Effective hole mass, band gap and effective electron mass of crystals that contain selenium

Listed here are 10 crystals that contain selenium together with their effective hole mass, band gap and effective electron mass, each value having been calculated at the AM05+U level in VASP 6.6.1. Such calculations leave open whether every crystal listed can be made. Some exist only on paper.

| crystal | hole mass (mₑ) | band gap (eV) | electron mass (mₑ) |
|---|---|---|---|
| BeSe (zinc blende) | 0.4 | 2.5 | 0.345 |
| Mg2Zn2SeS3 (P3m1) | 0.5 | 2.3 | 0.209 |
| Zn3CdSe2S2 (P3m1) | 0.3 | 1.6 | 0.139 |
| Zn3HgSe2S2 (P3m1) | 0.3 | 0.9 | 0.111 |
| Zn2Cd2SeS3 (P3m1) | 0.4 | 1.4 | 0.149 |
| Cd5Te3Se2 (I-4m2) | 0.1 | 0.5 | 0.052 |
| CdSe (zinc blende) | 0.1 | 0.6 | 0.056 |
| GaCuSeS (Cc) | 0.3 | 1.2 | 0.129 |
| ZnSe (zinc blende) | 0.3 | 1.9 | 0.126 |
| Zn2Hg2SeS3 (P3m1) | 0.2 | 0.4 | 0.068 |

As a rule, those crystals whose band gap is larger also have an effective electron mass that is larger. Not every pair follows the trend. ZnSe, whose band gap is larger than that of Zn2Cd2SeS3 (1.9 eV versus 1.4 eV), has an effective electron mass of 0.126 mₑ, which is smaller than the 0.149 mₑ found for Zn2Cd2SeS3. Of all the entries, BeSe shows the largest band gap (2.5 eV) and Zn2Hg2SeS3 the smallest (0.4 eV).